Data on mean nearest-neighbour distance and surface energy for films that contain aluminium

This table gives the mean nearest-neighbour distance and surface energy of 13 films that contain aluminium. Every value was computed with PBE using VASP.

\begin{tabular}{lrrrr}
\hline
crystal & crystal structure & film & mean nearest-neighbour distance (Å) & surface energy (J/m²) \\
\hline
Al7Cu(11-20) & R-3m & 4.3 Å & 2.7134 & 1.0 \\
TaAl(10-10) & R-3m & 4.2 Å & 2.6998 & 1.8 \\
AlSb(10-10) & wurtzite & 7.6 Å & 2.6543 & 0.5 \\
Al3Sb2P(100) & I-4m2 & 6.4 Å & 2.5326 & 0.6 \\
Al2CoPt(110) & P4/mmm & 6.4 Å & 2.5128 & 1.4 \\
Hf2AlNi2(100) & P4/mbm & 3.5 Å & 2.5060 & 2.1 \\
AlNiCu(100) & Imm2 & 4.1 Å & 2.4847 & 1.9 \\
Al4As3P(010) & Cm & 10.0 Å & 2.4120 & 0.7 \\
Al2GaIn2P5(010) & Cm & 6.0 Å & 2.3998 & 0.8 \\
AlGaInP3(010) & Cm & 8.0 Å & 2.3894 & 0.7 \\
AlCoNi(110) & half-Heusler & 5.8 Å & 2.3129 & 1.4 \\
AlGaPN(11-20) & P3m1 & 7.0 Å & 1.9949 & 0.3 \\
Al2O3(0001) & R-3c & 13.1 Å & 1.8277 & 1.5 \\
\hline
\end{tabular}

Among all entries, Al7Cu(11-20) shows the largest mean nearest-neighbour distance (2.7134 Å) and Al2O3(0001) the smallest (1.8277 Å). Between mean nearest-neighbour distance and surface energy, the table shows no evident link. Close in mean nearest-neighbour distance, at 2.5326 Å and 2.5128 Å, the crystals Al3Sb2P(100) and Al2CoPt(110) still differ markedly in surface energy, with 0.6 J/m² and 1.4 J/m².